**Crystals that contain tin, calculated band gap and mean nearest-neighbour distance**

The table lists band gap and mean nearest-neighbour distance for 8 crystals that contain tin, calculated with PBEsol in VASP 6.6.1.

| crystal | band gap (eV) | mean nearest-neighbour distance (Å) |
|---|---|---|
| HfSnO4 (I4_1/a) | 3.047 | 2.0114 |
| Hf3SnO8 (C222) | 4.067 | 2.0474 |
| Hf2Cd3SnO9 (P3m1) | 0.188 | 2.0690 |
| Nb3GeSnC3 (Pmm2) | 0.000 | 2.1371 |
| Si4GeSn (C222) | 0.279 | 2.4168 |
| Sn6CO (P312) | 0.000 | 2.4261 |
| Cu2AgSn (Pmm2) | 0.000 | 2.7185 |
| CdSn2TeSe2 (C2) | 0.000 | 2.9026 |

A larger mean nearest-neighbour distance tends to go with a smaller band gap, with some exceptions. Hf3SnO8 is an exception: its mean nearest-neighbour distance is larger than that of HfSnO4 (2.0474 Å against 2.0114 Å), yet its band gap is larger (4.067 eV against 3.047 eV). The 3 crystals that contain hafnium have a mean band gap of 2.434 eV, the others one of 0.056 eV. For Hf3SnO8 the mean nearest-neighbour distance is 2.0474 Å and the band gap 4.067 eV, for Hf2Cd3SnO9 they are 2.0690 Å and 0.188 eV. Similar mean nearest-neighbour distance, clearly different band gap. With PBEsol, calculated band gaps tend to be smaller than measured values.